# Calculated mean nearest-neighbour distance and lattice parameter c for crystals of the NiAs type that contain sulfur

For 17 crystals of the NiAs type that contain sulfur, the mean nearest-neighbour distance and lattice parameter c were calculated with MACE-MPA-0 in MACE. The results are given below.

| crystal | mean nearest-neighbour distance (Å) | c (Å) |
|---|---|---|
| CoS | 2.31 | 5.0258 |
| FeS | 2.32 | 5.2291 |
| NiS | 2.38 | 5.2991 |
| PdS | 2.56 | 5.5813 |
| ZnS | 2.55 | 5.9576 |
| VS | 2.38 | 5.9808 |
| MnS | 2.57 | 6.0413 |
| MgS | 2.61 | 6.2042 |
| TiS | 2.48 | 6.4159 |
| TaS | 2.52 | 6.6185 |
| HgS | 2.80 | 6.6573 |
| NbS | 2.53 | 6.7041 |
| ZrS | 2.64 | 6.9759 |
| MoS | 2.52 | 7.2105 |
| PbS | 3.02 | 7.3041 |
| LaS | 2.98 | 7.5985 |
| BaS | 3.25 | 7.8896 |

At 7.8896 Å, the lattice parameter c of BaS is the largest in the set. The lattice parameter c of CoS, 5.0258 Å, is the smallest. Ranked by mean nearest-neighbour distance, the crystals largely follow the same ranking in lattice parameter c, but the match is not exact. One exception is MgS compared with MoS. Its mean nearest-neighbour distance of 2.61 Å exceeds the 2.52 Å of MoS, while its lattice parameter c of 6.2042 Å is smaller than the 7.2105 Å of MoS. Despite a similar mean nearest-neighbour distance of 2.55 Å for ZnS and 2.52 Å for MoS, the two differ in lattice parameter c: 5.9576 Å against 7.2105 Å.